The table below lists the change in volume per atom and distance to the site's neighbours of 12 point defects in crystals that contain antimony, as calculated with PET-OMat-S in UPET 0.3.1.

| crystal | crystal structure | defect | change in volume (%) | mean distance to neighbours (Å) |
|---|---|---|---|---|
| MnNiSb | half-Heusler | Au-doped, cell of 24 atoms | 3.72 | 2.72 |
| Zr2Co2BiSb | R3m | Sn-doped, cell of 24 atoms | -0.51 | 2.67 |
| CdSnSbP | R3m | Se-doped, cell of 28 atoms | 1.48 | 2.79 |
| AlGa5Sb5As | Cm | 6.67% Sn | 1.61 | 2.80 |
| Al2Ga5Sb4As3 | R3m | 8.33% Te | 0.39 | 2.75 |
| Al5SbAs4 | R3m | Si-doped, cell of 40 atoms | -0.25 | 2.51 |
| GeSb2Te4 | R-3m | 6.25% I, +1.5% biaxial strain in the (0001) plane | 6.33 | 3.43 |
| Al3SbAs2 | Imm2 | Ge-doped, cell of 30 atoms | -1.27 | 2.48 |
| In4SbAs2P | Amm2 | 25% Sn | 2.65 | 2.81 |
| La5Sb3 | P6_3/mcm | Sr-doped, cell of 32 atoms | 0.62 | 3.44 |
| Sc2Ni2BiSb | R3m | 14.3% Se | -0.55 | 2.64 |
| AlGa2SbAs2 | P3m1 | Se-doped, cell of 24 atoms | 1.18 | 2.63 |

In general, a larger distance to the site's neighbours goes along with a larger change in volume per atom in these crystals, with some exceptions. One exception is Sr-doped La5Sb3 compared with Au-doped MnNiSb. Although the distance to the site's neighbours of Sr-doped La5Sb3 is larger, at 3.44 Å against 2.72 Å, its change in volume per atom of 0.62 % is smaller than the 3.72 % of Au-doped MnNiSb. Of the crystals in the table, GeSb2Te4 with 6.25% I has the largest change in volume per atom, at 6.33 %, and Ge-doped Al3SbAs2 the smallest change in volume per atom, at -1.27 %.